### Density, effective electron mass and mean nearest-neighbour distance in a set of crystals of space group R3m

We calculated the density, effective electron mass and mean nearest-neighbour distance of 15 crystals of space group R3m with r2SCAN, using GPAW 26.7.0. The results are summarized in the table.

```
crystal    density (g/cm³)  electron mass (mₑ)  mean nearest-neighbour distance (Å)
YTaNi2Sn2              8.9                 0.5                               2.5476
CdPbTeS                7.4                 0.2                               2.9114
Tl3AsSe3               7.3                 0.3                               2.7264
Tl3AsS3                6.8                 0.4                               2.5946
CdHgS2                 6.1                 0.1                               2.5528
BeHgS2                 5.7                 0.2                               2.2068
MgHgS2                 4.9                 0.1                               2.4838
SrZrO2                 4.6                 1.0                               2.1358
BaCO3                  4.3                 1.0                               1.5822
MgGeN2                 4.3                 0.2                               1.8771
AlGa3SbP3              4.2                 0.2                               2.4218
Al2SbAs                4.0                 0.1                               2.5199
KBrO3                  3.3                 0.7                               1.9258
RbClO3                 3.3                 1.2                               1.8144
KClO3                  2.5                 1.1                               1.7762
```

On the whole, the density and the mean nearest-neighbour distance rise together: a higher density mostly goes with a larger mean nearest-neighbour distance. For SrZrO2 and Al2SbAs, the relation is reversed. The density of SrZrO2 is higher (4.6 g/cm³ against 4.0 g/cm³), but its mean nearest-neighbour distance is smaller (2.1358 Å against 2.5199 Å). Some of these crystals exist only on paper, and calculations of this kind do not show which of them can be made.